## Table of band gap, electron affinity and ionisation energy for films with (010) faces

For 8 films with (010) faces, PBE calculations in CP2K yield the band gap, electron affinity and ionisation energy shown in the table. Before these runs, PBEsol relaxes each crystal structure.

| crystal | crystal structure | film | band gap (eV) | electron affinity (eV) | ionisation energy (eV) |
|---|---|---|---|---|---|
| LuTaO4(010) | P2/c | 16.2 Å | 4.13 | 3.60 | 7.733 |
| TiO2(010) | Pbca | 9.2 Å | 2.60 | 5.38 | 7.979 |
| Al4AsP3(010) | Cm | 3.9 Å | 2.20 | 3.77 | 5.966 |
| Zn2SiO4(010) | Pbam | 14.1 Å | 2.00 | 3.71 | 5.705 |
| GaAl3N4(010) | Cm | 4.7 Å | 1.89 | 3.50 | 5.384 |
| GaIn4As4P(010) | Imm2 | 8.4 Å | 0.81 | 3.96 | 4.774 |
| Ge4Sn2Te3Se3(010) | Cm | 12.5 Å | 0.45 | 4.04 | 4.492 |
| PdPtSe4(010) | P2_1/c | 8.9 Å | 0.26 | 4.44 | 4.694 |

In general, where the ionisation energy is higher, the band gap is larger too. One exception is TiO2(010) compared with LuTaO4(010). Its ionisation energy is higher (7.979 eV against 7.733 eV), while its band gap is smaller (2.60 eV against 4.13 eV). The band gap ranges from 0.26 eV for PdPtSe4(010) up to 4.13 eV for LuTaO4(010).